For this screening we calculated the formation energy and mean nearest-neighbour distance of 9 crystals that contain tin using PET-OMAD-S as implemented in UPET, and the results are collected in the table. The column with the mean atomic mass needs no calculation, since it follows from the chemical formula.

| crystal | structure | formation energy (eV/atom) | mean nearest-neighbour distance (Å) | mean atomic mass (u) |
|---|---|---|---|---|
| MgSnPb4Se6 | P2/m | -0.619 | 2.930 | 120.47 |
| Ag2AuSn | P3m1 | 0.067 | 2.866 | 132.85 |
| RbSn2PCl6 | P4/mmm | -0.598 | 2.862 | 56.66 |
| CuSn2Pb2 | Ccc2 | 0.051 | 2.780 | 143.07 |
| Sn3As4 | P6_3/m | 0.172 | 2.641 | 93.69 |
| Rh2Sn | Pnma | -0.391 | 2.638 | 108.18 |
| Cu3Sn | P6_3/mmc | -0.023 | 2.601 | 77.34 |
| Be3Sn | P-6m2 | 0.706 | 2.387 | 36.44 |
| Si4Sn5C7 | P3m1 | 0.833 | 2.030 | 49.37 |

Crystals with a larger mean nearest-neighbour distance mostly have a higher mean atomic mass as well, though the trend is not strict. An exception to this trend shows up with RbSn2PCl6 and Rh2Sn. Although RbSn2PCl6 has the larger mean nearest-neighbour distance of the two (2.862 Å against 2.638 Å), its mean atomic mass is lower, at 56.66 u against 108.18 u.